# Films that contain zirconium: ionisation energy and band gap

For 11 films that contain zirconium, we calculated the ionisation energy and band gap with PBEsol, using VASP. The results are collected in the table below.

```
crystal            crystal structure                     film  ionisation energy (eV)  band gap (eV)
ZrSe2(100)                    P2_1/c                   12.8 Å                    5.53            0.3
ZrSeO(001)                     P2_13                    8.7 Å                    4.61            1.4
ZrS2(001)                     P2_1/c                    9.3 Å                    5.37            1.0
ZrTiO4(001)                     C2/m                   12.9 Å                    8.30            3.0
Zr3Hf2O10(001)                     –   8 Å, Hf at the surface                    5.35            3.2
Ba2ZrO4(100)                  I4/mmm                   10.4 Å                    3.83            2.7
Zr5Si5Se4O16(001)                  –  13 Å, Se at the surface                    4.77            0.4
CaZrNi2Sb2(11-20)                R3m                    4.3 Å                    3.55            0.4
CaZrS3(010)                     Pnma                    3.7 Å                    6.20            2.1
Zr5Si5S4O16(001)                   –   13 Å, S at the surface                    5.95            1.3
Zr2Hf3O10(100)                     –   9 Å, Zr at the surface                    5.02            3.0
```

The band gap does not follow the ionisation energy in any clear way in this set. ZrTiO4(001) has the highest ionisation energy in the table, 8.30 eV, and CaZrNi2Sb2(11-20) the lowest, 3.55 eV.